### The minimum optical phonon frequency, mean nearest-neighbour distance and band gap of crystals of space group I-42m from calculation

I calculated the minimum optical phonon frequency, mean nearest-neighbour distance and band gap of 13 crystals of space group I-42m with PBEsol, using the unnamed plane-wave code, and collect the results in the table below.

| crystal | min. optical phonon at Γ (cm⁻¹) | mean nearest-neighbour distance (Å) | band gap (eV) |
|---|---|---|---|
| AlGaIn2S4 | −56.1 | 2.4646 | 0.000 |
| Cu2HgGeS4 | 44.6 | 2.3009 | 0.000 |
| GaAgHg2Te4 | 24.8 | 2.6986 | 0.000 |
| InAgHg2Te4 | 25.2 | 2.7710 | 0.000 |
| TlAgHg2Te4 | 23.8 | 2.7759 | 0.000 |
| Si3Ge4Sn | 75.4 | 2.4255 | 0.415 |
| Zr2HfTiS8 | −36.0 | 2.4282 | 0.607 |
| Ca2GaAgTe4 | 25.4 | 2.7518 | 1.196 |
| Ga4CN2O | 164.2 | 1.9520 | 1.556 |
| Al4CN2O | 298.7 | 1.9107 | 1.869 |
| BaCaTi2O6 | −114.3 | 2.0882 | 2.031 |
| BaZr2PbO6 | −75.6 | 2.2153 | 3.287 |
| Zr3HfO8 | 83.9 | 2.0688 | 4.114 |

As a rule, though not without exception, a crystal with a larger band gap has a smaller mean nearest-neighbour distance here. This does not hold for Ca2GaAgTe4 and Cu2HgGeS4. Although Ca2GaAgTe4 has the larger band gap (1.196 eV against 0.000 eV), its mean nearest-neighbour distance (2.7518 Å) is larger than that of Cu2HgGeS4 (2.3009 Å). The band gaps reported here were obtained with PBEsol, which usually underestimates band gaps compared with experiment. I follow the usual convention of reporting imaginary phonon frequencies as negative values. A structure with such a frequency is not stable in this form.